Crystals that contain vanadium: calculated electronic permittivity and band gap

I ran PBE calculations in VASP 6.6.1 for 12 crystals that contain vanadium, and the table below gives the electronic permittivity and band gap that came out of them.

| crystal | structure | electronic relative permittivity | band gap (eV) |
|---|---|---|---|
| VCu3S4 | P-43m | 7.05 | 1.0 |
| NbVO5 | Pmc2_1 | 5.36 | 1.5 |
| TaVO5 | Pmc2_1 | 5.28 | 1.5 |
| VTl3Se4 | I-43m | 8.66 | 1.6 |
| MgV2O6 | C2/m | 4.05 | 2.4 |
| LuVO4 | I4_1/a | 5.08 | 2.5 |
| BiVO4 | I4_1/amd | 5.67 | 2.6 |
| CaV2O6 | C2/m | 3.77 | 2.7 |
| YVO4 | I4_1/a | 4.97 | 2.7 |
| LuYV2O8 | I-4m2 | 4.26 | 2.8 |
| LiMgVO4 | Cmcm | 3.57 | 3.3 |
| NaMgVO4 | Cmcm | 3.37 | 3.5 |

The highest electronic permittivity belongs to VTl3Se4 and the lowest electronic permittivity belongs to NaMgVO4, with values of 8.66 and 3.37. The band gap tends to move opposite to the electronic permittivity, in the sense that crystals whose electronic permittivity is higher mostly have a smaller band gap. Not every pair fits, though. BiVO4 has an electronic permittivity of 5.67 and TaVO5 one of 5.28, so BiVO4 is the one with the higher electronic permittivity, and still its band gap of 2.6 eV is larger than the 1.5 eV of TaVO5. The 3 crystals that contain magnesium have a mean electronic permittivity of 3.66, while the others average 5.57.